# Mean nearest-neighbour distance, Poisson's ratio and Debye temperature of crystals that contain titanium

This page collects mean nearest-neighbour distance, Poisson's ratio and Debye temperature for 15 crystals that contain titanium. All values come from MACE-MPA-0 calculations in MACE.

| crystal | structure | mean nearest-neighbour distance (Å) | Poisson's ratio | elastic Debye temperature (K) |
|---|---|---|---|---|
| TiVO4 | Pmmm | 1.96 | 0.3195 | 652.4 |
| TiAlN2 | P3m1 | 1.93 | 0.3252 | 640.4 |
| Zr3Ti3WN7 | Cm | 2.14 | 0.3193 | 542.5 |
| TiAl2Ru3 | P-3m1 | 2.60 | 0.2612 | 524.7 |
| Ti6SiGe2 | P-62m | 2.59 | 0.2750 | 511.1 |
| TiCo6SiGe5 | P6mm | 2.43 | 0.2935 | 483.3 |
| TiNbGe | P-62m | 2.61 | 0.2768 | 476.9 |
| TiNbO4 | Pnc2 | 1.96 | 0.3721 | 475.3 |
| NaTiSnBiO6 | R3 | 2.08 | 0.2736 | 453.8 |
| TiGa | P4/mmm | 2.81 | 0.2558 | 447.3 |
| TiTaAl2 | Cmmm | 2.80 | 0.3139 | 400.1 |
| Ti3TaNbRu5 | Pm | 2.67 | 0.3845 | 314.8 |
| TiPtSiGe | Pmn2_1 | 2.51 | 0.3364 | 313.7 |
| TiMnSb2 | P-3m1 | 2.74 | 0.2460 | 275.2 |
| ZrTi3Pd4Sn4 | P-43m | 2.69 | 0.3397 | 274.5 |

At the top of the range for mean nearest-neighbour distance stands TiGa with 2.81 Å. At the bottom stands TiAlN2 with 1.93 Å. As a rule, where the mean nearest-neighbour distance is larger, the Debye temperature is lower. The tendency does not hold for TiAl2Ru3 and NaTiSnBiO6. With 2.60 Å against 2.08 Å, TiAl2Ru3 has the larger mean nearest-neighbour distance, yet its Debye temperature (524.7 K) is higher than that of NaTiSnBiO6 (453.8 K).